For this exercise, the maximum zone-centre phonon frequency without LO shift, Poisson's ratio and shear modulus of 12 crystals of space group P2/m were calculated with PET-OMat-S, using UPET, and collected in the table below.

| crystal | max. phonon at Γ, no LO shift (cm⁻¹) | Poisson's ratio | shear modulus (GPa) |
|---|---|---|---|
| CoAu3Sn4 | 204.6 | 0.373 | 22 |
| Hf4Si3Ge | 354.2 | 0.348 | 40 |
| NiCu2Ag | 257.0 | 0.344 | 49 |
| TaNbRu2 | 230.0 | 0.344 | 81 |
| Ir3WO8 | 734.7 | 0.339 | 91 |
| LaAlGaAu3 | 290.8 | 0.337 | 36 |
| CoNiMo2Si8 | 438.1 | 0.307 | 69 |
| Fe2Ni8PdPt | 266.9 | 0.293 | 82 |
| TaNbW2C4 | 665.6 | 0.279 | 169 |
| Ca3Mg3N4 | 688.3 | 0.266 | 41 |
| Co5Pt | 267.0 | 0.264 | 95 |
| TiPdTe2S2 | 323.1 | 0.249 | 20 |

At one end of the range stood TaNbW2C4, with a shear modulus of 169 GPa, the highest shear modulus in the table. At the other end stood TiPdTe2S2, with 20 GPa. Sorting the crystals by maximum zone-centre phonon frequency without LO shift left their shear modulus values in no recognisable order.